We calculated the elastic constant C44 and basal-plane thermal expansion coefficient at 300 K of 9 crystals of space group P4/mmm with PBEsol in VASP. The table reports the results.

\begin{tabular}{lrr}
\hline
crystal & C44 (GPa) & basal-plane thermal expansion coefficient at 300 K (×10⁻⁶/K) \\
\hline
GaAlN2 & 254 & 9 \\
ScAlN2 & 201 & 10 \\
Zr2CN & 164 & 6 \\
Co2RuSi3 & 74 & 19 \\
Hg2Pt & 35 & 13 \\
SrAuO2 & 26 & 8 \\
Cd3SnSe4 & 24 & 22 \\
K2NiCl4 & 8 & 36 \\
K2PtCl4 & 7 & 33 \\
\hline
\end{tabular}

Crystals with a larger basal-plane thermal expansion coefficient at 300 K tend to have a lower elastic constant C44. GaAlN2 and Zr2CN form an exception. The basal-plane thermal expansion coefficient at 300 K of GaAlN2 (9 ×10⁻⁶/K) is larger than that of Zr2CN (6 ×10⁻⁶/K). Even so, the elastic constant C44 of GaAlN2 (254 GPa) is higher than that of Zr2CN (164 GPa). A further exception appears when ScAlN2 is compared with SrAuO2. Here ScAlN2 shows the larger basal-plane thermal expansion coefficient at 300 K (10 ×10⁻⁶/K against 8 ×10⁻⁶/K). Yet its elastic constant C44 of 201 GPa is higher than the 26 GPa found for SrAuO2.